**Crystals of space group P4/nmm: c-axis product of resistivity and mean free path, volume per atom and c-axis Drude plasma energy**

Using VASP with PBEsol, we computed the c-axis product of resistivity and mean free path, volume per atom and c-axis Drude plasma energy of 8 crystals of space group P4/nmm. The table summarizes the results. Unlike the other columns, the mean atomic mass follows directly from the formula.

\begin{tabular}{lrrrr}
\hline
crystal & mean atomic mass (u) & c-axis product of resistivity and mean free path (×10⁻¹⁶ Ω m²) & volume per atom (Å³) & c-axis Drude plasma energy (eV) \\
\hline
AuRh & 150 & 13.5 & 15.275 & 4.5 \\
TaRe & 184 & 13.7 & 15.984 & 4.3 \\
TiCu & 56 & 13.7 & 13.828 & 4.0 \\
TaRh & 142 & 14.2 & 15.766 & 3.9 \\
ZrS & 62 & 20.6 & 17.310 & 3.4 \\
ZrTiSi & 56 & 20.0 & 17.154 & 2.8 \\
TiGeSb & 81 & 49.7 & 18.340 & 2.3 \\
YTiGe & 70 & 39.0 & 20.335 & 1.7 \\
\hline
\end{tabular}

Of all entries, YTiGe has the largest volume per atom, at 20.335 Å³, and TiCu the smallest, at 13.828 Å³. As the volume per atom rises, the c-axis product of resistivity and mean free path mostly rises too, though not in every case. AuRh runs against this trend: its volume per atom is larger than that of TiCu (15.275 Å³ against 13.828 Å³), yet its c-axis product of resistivity and mean free path, at 13.5 ×10⁻¹⁶ Ω m², is smaller than the 13.7 ×10⁻¹⁶ Ω m² of TiCu.